# Volume per atom, formation energy, density of states near the Fermi level and bulk modulus computed for crystals that contain antimony

The following table gives calculated volume per atom, formation energy, density of states near the Fermi level and bulk modulus for 7 crystals that contain antimony. The calculations used PBEsol and were carried out with VASP 6.6.1.

```
crystal             volume per atom (Å³)  formation energy (eV/atom)  DOS within 0.2 eV of the Fermi level (states/eV per atom)  bulk modulus (GPa)
Ni7Sb (Fm-3m)                     11.432                       -0.05                                                       1.39               207.3
Mg3Sb (Cu3Au type)                22.340                       -0.19                                                       0.40                44.9
Ag3Sb (Pmm2)                      18.839                        0.07                                                       0.27                95.0
CuPdSb2 (P-3m1)                   19.615                       -0.25                                                       0.39               105.0
GaSb (Cmcm)                       22.841                        0.00                                                       0.35                59.1
LiCuSb (P6_3mc)                   17.423                       -0.28                                                       0.46                59.6
Ga3SbAsP (P3m1)                   23.679                       -0.22                                                       0.03                65.4
```

Across the table, the density of states near the Fermi level mostly falls as the volume per atom rises, though not in every case. One case that departs from this is Mg3Sb, whose volume per atom of 22.340 Å³ exceeds the 18.839 Å³ of Ag3Sb, while its density of states near the Fermi level of 0.40 states/eV per atom is higher than the 0.27 states/eV per atom of Ag3Sb. Within the table, the density of states near the Fermi level is highest for Ni7Sb, at 1.39 states/eV per atom, and lowest for Ga3SbAsP, at 0.03 states/eV per atom.